**Electron affinity, minimum direct gap and ionisation energy of films with (10-10) faces that contain oxygen**

The table lists electron affinity, minimum direct gap and ionisation energy for 16 films with (10-10) faces that contain oxygen, calculated with PBE in GPAW.

| crystal | crystal structure | film | electron affinity (eV) | minimum direct gap (eV) | ionisation energy (eV) |
|---|---|---|---|---|---|
| KAlMo2O8(10-10) | P-3m1 | 9.7 Å | 5.74 | 0.73 | 6.3 |
| ZnO(10-10) | wurtzite | 14.2 Å | 4.98 | 0.83 | 5.8 |
| MgCd2O3(10-10) | P-3m1 | 5.6 Å | 4.85 | 0.78 | 5.6 |
| MgZn5O6(10-10) | P31m | 9.9 Å | 4.68 | 1.57 | 6.2 |
| Zn4CdO5(10-10) | – | 14 Å, Cd at the surface | 4.58 | 0.43 | 5.0 |
| Zn3Se2O(10-10) | – | 10 Å, O at the surface | 4.55 | 0.92 | 5.5 |
| Zn3Te2O(10-10) | – | 11 Å, O at the surface | 4.54 | 0.60 | 5.1 |
| AlAuO2(10-10) | P6_3/mmc | 5.1 Å | 4.46 | 2.16 | 4.8 |
| MgZnO2(10-10) | R-3m | 3.5 Å | 4.09 | 1.43 | 5.5 |
| Zn3S2O(10-10) | – | 10 Å, O at the surface | 4.08 | 1.60 | 5.7 |
| MgZn4O5(10-10) | – | 14 Å, Mg at the surface | 3.96 | 1.11 | 5.1 |
| MgZn3O4(10-10) | – | 11 Å, Mg at the surface | 3.91 | 1.23 | 5.1 |
| HfSiO4(10-10) | P6_3mc | 5.1 Å | 3.13 | 4.46 | 7.6 |
| ScAl3O6(10-10) | P-3m1 | 8.2 Å | 3.11 | 3.14 | 6.3 |
| Mg5ZnO6(10-10) | P31m | 9.9 Å | 2.80 | 2.77 | 5.6 |
| MgO(10-10) | wurtzite | 8.6 Å | 2.62 | 2.99 | 5.4 |

- Minimum direct gap ranges from 0.43 eV for Zn4CdO5(10-10) to 4.46 eV for HfSiO4(10-10).
- In most pairs of crystals, the one with the larger minimum direct gap has the smaller electron affinity.
- An exception: AlAuO2(10-10) has a larger minimum direct gap than MgZn3O4(10-10) (2.16 eV, 1.23 eV), while its electron affinity of 4.46 eV is larger than the 3.91 eV of MgZn3O4(10-10).
- For the 10 crystals that contain zinc, the mean minimum direct gap comes to 1.25 eV. The other crystals give 2.38 eV.